For 12 crystals that contain gallium, the table gives the band gaps as calculated with mTASK in VASP 6.6.1. Before these calculations, the structures were relaxed with HSE06. Mean atomic masses are given by the formula of each crystal and are not calculated results.

| crystal | mean atomic mass (u) | band gap (eV) |
|---|---|---|
| Ga2CuAgSe4 (I-4) | 78 | 1.124 |
| AlGa4In3As8 (Pm) | 78 | 0.834 |
| ScAlGa4In2As8 (Pm) | 74 | 1.052 |
| Sc2AlGa4InAs8 (Pm) | 69 | 1.365 |
| Sc3AlGa4As8 (Pm) | 65 | 1.647 |
| GaCd2CuS4 (I-42m) | 61 | 1.806 |
| Mg4GaInAg2S8 (Amm2) | 47 | 3.709 |
| Mg2GaAgS4 (I-42m) | 44 | 3.885 |
| GaN (zinc blende) | 42 | 2.636 |
| ScGa3N4 (P-43m) | 39 | 3.462 |
| AlGaO3 (R3c) | 29 | 5.995 |
| GaBN2 (P3m1) | 27 | 4.478 |

Of the crystals in the table, AlGaO3 has the largest band gap, 5.995 eV, and AlGa4In3As8 the smallest band gap, 0.834 eV. As a tendency, the mean atomic mass is lower in those crystals whose band gap is larger.

Mg4GaInAg2S8 and GaN depart from this pattern. The band gap is larger for Mg4GaInAg2S8 (3.709 eV) than for GaN (2.636 eV), yet the mean atomic mass of Mg4GaInAg2S8, at 47 u, is higher than the 42 u found for GaN. The tendency also fails for Mg2GaAgS4 and ScGa3N4. Of the two, Mg2GaAgS4 has the larger band gap, at 3.885 eV against 3.462 eV, while its mean atomic mass (44 u) is higher than that of ScGa3N4 (39 u). A mean band gap of 1.224 eV is found for the 4 crystals that contain arsenic, compared with 3.387 eV for the rest.